Crystals of three elements: density of states near the Fermi level, Fermi velocity, maximum atomic spin moment and volume per atom

Below are 6 crystals of three elements. For each one the table gives the density of states near the Fermi level, Fermi velocity, maximum atomic spin moment and volume per atom, as calculated with PBEsol in the unnamed plane-wave code.

| crystal | DOS within 0.2 eV of the Fermi level (states/eV per atom) | mean Fermi velocity (×10⁵ m/s) | max. spin moment of an atom (μB) | volume per atom (Å³) |
|---|---|---|---|---|
| NbCo2Cu (P3m1) | 0.90 | 3.12 | 1.69 | 12.6 |
| CoCuPt2 (Pmmm) | 0.89 | 3.44 | 1.99 | 13.1 |
| NdSmMg2 (Heusler) | 4.09 | 0.77 | 5.81 | 29.3 |
| Cu2PtRh (I-4m2) | 1.29 | 1.95 | 0.20 | 13.0 |
| MnCrSe2 (P-3m1) | 0.55 | 2.98 | 3.64 | 16.8 |
| CoCuAg2 (C2/m) | 0.93 | 2.82 | 1.69 | 14.0 |

Crystals with a larger maximum atomic spin moment tend to have a larger volume per atom as well, though there are exceptions. Counterexample: NbCo2Cu, maximum atomic spin moment 1.69 μB, volume per atom 12.6 Å³, against Cu2PtRh, maximum atomic spin moment 0.20 μB, volume per atom 13.0 Å³. The maximum atomic spin moment is larger for NbCo2Cu, the volume per atom smaller. Of all entries, NdSmMg2 has the largest maximum atomic spin moment at 5.81 μB, and Cu2PtRh has the smallest maximum atomic spin moment at 0.20 μB.